Calculations with PBE in VASP gave mean nearest-neighbour distance and density for 9 crystals that contain arsenic, as tabulated below. Unlike the other columns, mean atomic mass follows from the formula alone.

\begin{tabular}{lrrrr}
\hline
crystal & structure & mean nearest-neighbour distance (Å) & density (g/cm³) & mean atomic mass (u) \\
\hline
K4Li2AsP & Amm2 & 2.907 & 1.903 & 34.5 \\
Al2B3As5 & C2 & 2.181 & 4.398 & 46.1 \\
Ga3AsP2 & Cc & 2.399 & 4.399 & 57.7 \\
Al2Ga3InAs6 & P3m1 & 2.495 & 4.654 & 69.0 \\
CaIn2As2 & P6\_3/mmc & 2.798 & 5.024 & 83.9 \\
Al2BiAsO6 & Pm & 1.879 & 6.173 & 43.4 \\
Pb2As2O7 & Fd-3m & 2.050 & 7.864 & 61.5 \\
Ag6AsP & P-6m2 & 2.646 & 8.336 & 94.1 \\
FePtAs & P-62m & 2.504 & 12.062 & 108.6 \\
\hline
\end{tabular}

Crystals with a higher mean atomic mass mostly have a higher density as well. Ga3AsP2 and Al2BiAsO6 run against this tendency. Ga3AsP2 has the higher mean atomic mass, 57.7 u against 43.4 u, yet its density is lower: 4.399 g/cm³ against 6.173 g/cm³. Ga3AsP2 is less dense than Al2BiAsO6 despite its heavier atoms. Each atom of Ga3AsP2 occupies 21.77 Å³, compared with 11.67 Å³ for Al2BiAsO6, and that accounts for the difference. Another exception: CaIn2As2 has a higher mean atomic mass than Pb2As2O7 (83.9 u versus 61.5 u), while its density is lower (5.024 g/cm³ versus 7.864 g/cm³). Although the atoms of CaIn2As2 are heavier than those of Pb2As2O7, CaIn2As2 is the less dense crystal. Its atoms take up more room, 27.73 Å³ against 12.98 Å³ per atom, and this outweighs the higher mass. The highest density in the table belongs to FePtAs at 12.062 g/cm³, the lowest to K4Li2AsP at 1.903 g/cm³.